Using Quantum ESPRESSO 7.5 with LDA, we calculated the band gaps of 8 crystals of three elements. Here are the numbers. We took structures that had already been relaxed with r2SCAN. The mean atomic mass is not a calculated result. It follows directly from the formula.

| crystal | structure | mean atomic mass (u) | band gap (eV) |
|---|---|---|---|
| Si2GeC3 | P6_3mc | 27 | 1.70 |
| TiZnO3 | R-3 | 32 | 3.00 |
| Ag2SO4 | Fddd | 45 | 1.07 |
| Ga5In3N8 | P3m1 | 50 | 0.21 |
| Nb3MoN4 | Pmm2 | 54 | 0.00 |
| LaNi3B2 | P6/mmm | 56 | 0.00 |
| TiNiGe | P-62m | 60 | 0.00 |
| HfTaN | Pmn2_1 | 124 | 0.00 |

Among the 3 crystals that contain nitrogen, the mean band gap comes to 0.07 eV. The other crystals reach a mean of 1.15 eV. The band gap and the mean atomic mass mostly move in opposite directions here. A crystal with a larger band gap usually has a lower mean atomic mass. The trend does not hold for TiZnO3 and Si2GeC3. The band gap is 3.00 eV for TiZnO3 and 1.70 eV for Si2GeC3, while the mean atomic mass is 32 u for TiZnO3, which is higher than the 27 u of Si2GeC3.